**Table of work function and density of states near the Fermi level for films with (101) faces**

This table holds 6 films with (101) faces. For each one it gives the work function and density of states near the Fermi level, as calculated with vdW-DF2 in SIESTA. The crystal structures were relaxed beforehand with PBEsol.

```
crystal       crystal structure                    film  work function (eV)  DOS within 0.2 eV of the Fermi level (states/eV per atom)
CuO(101)               P4_2/mmc                   5.0 Å               5.955                                                       0.63
Ni2B(101)                I4/mcm                   8.0 Å               4.891                                                       0.60
TaNbIr2(101)                  –  9 Å, Ta at the surface               4.417                                                       0.84
NbMnIr2(101)                  –  9 Å, Mn at the surface               4.342                                                       0.87
NbIr(101)                     –  9 Å, Nb at the surface               4.336                                                       0.88
NbVIr2(101)                   –   9 Å, V at the surface               4.330                                                       0.97
```

Of all crystals here, NbVIr2(101) has the highest density of states near the Fermi level. Its value is 0.97 states/eV per atom. The lowest density of states near the Fermi level belongs to Ni2B(101), with 0.60 states/eV per atom. Crystals with a higher density of states near the Fermi level mostly have a smaller work function. There are exceptions. Ni2B(101) and CuO(101) are a counterexample. With 0.63 states/eV per atom against 0.60 states/eV per atom, CuO(101) has the higher density of states near the Fermi level. But its work function is larger: 5.955 eV, against 4.891 eV for Ni2B(101).